The following minimum direct gaps of 9 crystals of two elements come from calculations I ran in VASP with DSH. The geometries come from a prior relaxation with HSE06+D3. I did not calculate the mean atomic mass. It follows from the chemical formula.

```
crystal	mean atomic mass (u)	minimum direct gap (eV)
CO2 (rutile)	15	12.457
CF4 (C2/c)	18	17.618
CS2 (Cmce)	25	5.980
SiS2 (CdI2 type)	31	3.307
RuO4 (C2/c)	33	5.758
MoSe2 (P6_3/mmc)	85	1.997
HgO (Pnma)	108	3.705
HgS (Pnma)	116	3.225
HgSe (Pnma)	140	2.331
```

I find the largest value of minimum direct gap for CF4, 17.618 eV, and the smallest for MoSe2, 1.997 eV. Where the minimum direct gap is larger, the mean atomic mass tends to be lower. The tendency does not hold for HgS and MoSe2. Although HgS has the larger minimum direct gap, 3.225 eV compared with 1.997 eV, its mean atomic mass of 116 u is higher than the 85 u of MoSe2.